# Table of volume per atom and maximum atomic spin moment, crystals of space group R-3m

Listed here are 9 crystals of space group R-3m together with their volume per atom and maximum atomic spin moment, each calculated with PBEsol in GPAW 26.7.0.

| crystal | volume per atom (Å³) | max. spin moment of an atom (μB) |
|---|---|---|
| FePt | 13.6 | 2.8 |
| FeAu | 14.8 | 2.8 |
| MnS | 16.0 | 3.9 |
| Na4MnSiF12 | 12.2 | 2.7 |
| In2Fe4Co | 13.4 | 2.4 |
| Nb2FePt3 | 15.5 | 2.3 |
| MnO | 10.5 | 4.2 |
| KCrS2 | 19.6 | 2.7 |
| FeRu | 12.2 | 1.6 |

The largest volume per atom in the table belongs to KCrS2, at 19.6 Å³. The smallest belongs to MnO, at 10.5 Å³. The table does not suggest any clear connection between the volume per atom and the maximum atomic spin moment.